**Maximum atomic spin moment and substitution energy of chlorine-doped crystals**

The table below lists 9 chlorine-doped crystals with their maximum atomic spin moment and substitution energy, all of them calculated with PBE in VASP 6.6.1.

| crystal | crystal structure | defect | max. spin moment of an atom (μB) | substitution energy (eV) |
|---|---|---|---|---|
| GeSe2 | I-42d | Cl-doped, cell of 24 atoms | 0.113 | 0.2 |
| FeS2 | Pnnm | Cl-doped, cell of 24 atoms | 0.227 | 1.2 |
| Be3CuO4 | Amm2 | Cl-doped, cell of 32 atoms | 0.489 | 1.8 |
| BaSrRu2O6 | Amm2 | Cl-doped, cell of 30 atoms | 0.760 | 2.3 |
| Ti3WO8 | Cmmm | Cl-doped, cell of 24 atoms | 0.144 | 3.5 |
| MgZnW2O8 | P2 | Cl-doped, cell of 24 atoms | 0.653 | 3.7 |
| CeO2 | fluorite | Cl-doped, cell of 24 atoms | 0.149 | 3.8 |
| Co2B | I4/mcm | Cl-doped, cell of 24 atoms | 1.028 | 4.5 |
| MnB2 | P6/mmm | Cl-doped, cell of 24 atoms | 2.810 | 5.8 |

Looking across the table, a larger maximum atomic spin moment tends to come with a higher substitution energy. The tendency does not hold for every pair. Cl-doped BaSrRu2O6 has the larger maximum atomic spin moment (0.760 μB against 0.149 μB for Cl-doped CeO2), yet its substitution energy of 2.3 eV is lower than that of Cl-doped CeO2, at 3.8 eV. We see the same kind of exception again with Cl-doped FeS2 and Cl-doped Ti3WO8. Here Cl-doped FeS2 has the larger maximum atomic spin moment, 0.227 μB against 0.144 μB for Cl-doped Ti3WO8, so you might expect its substitution energy to follow, but the substitution energy of Cl-doped FeS2 is lower, at 1.2 eV compared with 3.5 eV. Of all the crystals here, the substitution energy is highest for Cl-doped MnB2 (5.8 eV) and lowest for Cl-doped GeSe2 (0.2 eV).